Here are 9 crystals of two elements, with their Poisson's ratio, Young's modulus and c-axis product of resistivity and mean free path as calculated with PBEsol using VASP.

| crystal | Poisson's ratio | Young's modulus (GPa) | c-axis product of resistivity and mean free path (×10⁻¹⁶ Ω m²) |
|---|---|---|---|
| Ta2Ni (I4/mcm) | 0.3333 | 234.2 | 8.11 |
| Si3Sn (P-4m2) | 0.2449 | 115.7 | 6.98 |
| Ti2Zn (P6_3/mmc) | 0.3249 | 128.3 | 5.78 |
| TaMo2 (P4/mmm) | 0.3175 | 284.1 | 7.93 |
| Hf2Si (I4/mcm) | 0.2161 | 257.0 | 10.96 |
| MnPt (P4/mmm) | 0.3122 | 198.2 | 6.58 |
| SiSn3 (P-4m2) | 0.2685 | 68.7 | 8.93 |
| InAu2 (I4/mcm) | 0.3622 | 87.8 | 10.18 |
| Ni4Mo (I4/m) | 0.3233 | 266.9 | 8.42 |

Hf2Si tops the list for c-axis product of resistivity and mean free path with 10.96 ×10⁻¹⁶ Ω m², while Ti2Zn comes last with 5.78 ×10⁻¹⁶ Ω m². No clear pattern links c-axis product of resistivity and mean free path and Poisson's ratio among these crystals.